What follows is a table of 17 crystals of three elements with their mean nearest-neighbour distance and density, each value calculated with MACE-MPA-0 in MACE.

| crystal | mean nearest-neighbour distance (Å) | density (g/cm³) |
|---|---|---|
| Na2SO4 (Cmcm) | 1.744 | 2.56 |
| AlGa7N8 (P-4m2) | 1.953 | 5.63 |
| Hf3WO8 (C2/m) | 2.083 | 9.24 |
| ZrTi3N4 (R-3m) | 2.152 | 5.90 |
| NiRuGe2 (Pmn2_1) | 2.427 | 8.72 |
| VMnFe4 (P-6m2) | 2.429 | 7.62 |
| Li5PCl2 (P2/m) | 2.457 | 1.54 |
| CdZnS2 (P-6m2) | 2.475 | 4.43 |
| Ge2Sb2S5 (Cm) | 2.487 | 4.01 |
| CoNiMo (I4mm) | 2.536 | 9.46 |
| Al2CuRh3 (P4/mmm) | 2.564 | 8.81 |
| In5As4P (Cm) | 2.640 | 5.18 |
| AlRu2Mo (Heusler) | 2.648 | 9.45 |
| FeGePb (Pbcm) | 2.667 | 9.90 |
| LiMg2Ge (Heusler) | 2.885 | 2.88 |
| YBiSe2 (P4/mmm) | 2.990 | 7.02 |
| Y2ScSb3 (Immm) | 3.023 | 5.70 |

Sorting the table by mean nearest-neighbour distance does not bring the density into any recognisable order. Of all the crystals in the table, Y2ScSb3 has the largest mean nearest-neighbour distance, at 3.023 Å, while Na2SO4 has the smallest, at 1.744 Å.